### Table of lattice parameter a, elastic constant C11 and bulk modulus for crystals with the cubic perovskite structure

This entry gives the calculated lattice parameter a, elastic constant C11 and bulk modulus for 10 crystals with the cubic perovskite structure, obtained with MACE-MPA-0 in MACE 0.3.16.

| crystal | a (Å) | C11 (GPa) | bulk modulus (GPa) |
|---|---|---|---|
| LaAlO3 | 3.81 | 334.06 | 200.4 |
| AlInO3 | 3.73 | 238.73 | 146.1 |
| PbTiO3 | 3.98 | 285.61 | 176.1 |
| TiGeO3 | 3.89 | 271.94 | 157.1 |
| CaSnO3 | 4.07 | 288.89 | 150.0 |
| TiInO3 | 3.94 | 304.57 | 215.0 |
| AlSbO3 | 3.79 | 284.57 | 188.2 |
| SrGeO3 | 3.85 | 280.70 | 163.7 |
| CaGeO3 | 3.79 | 276.58 | 154.5 |
| CaSiO3 | 3.60 | 369.27 | 224.6 |

A higher bulk modulus generally goes along with a higher elastic constant C11 in this table, although the trend is not strict. Against the trend, the elastic constant C11 of SrGeO3 is lower than that of CaSnO3, 280.70 GPa against 288.89 GPa, although its bulk modulus is higher, 163.7 GPa against 150.0 GPa. In the series CaSiO3 369.27 GPa, CaGeO3 276.58 GPa, CaSnO3 288.89 GPa, one element moves down its group of the periodic table, but the elastic constant C11 does not change in one direction throughout.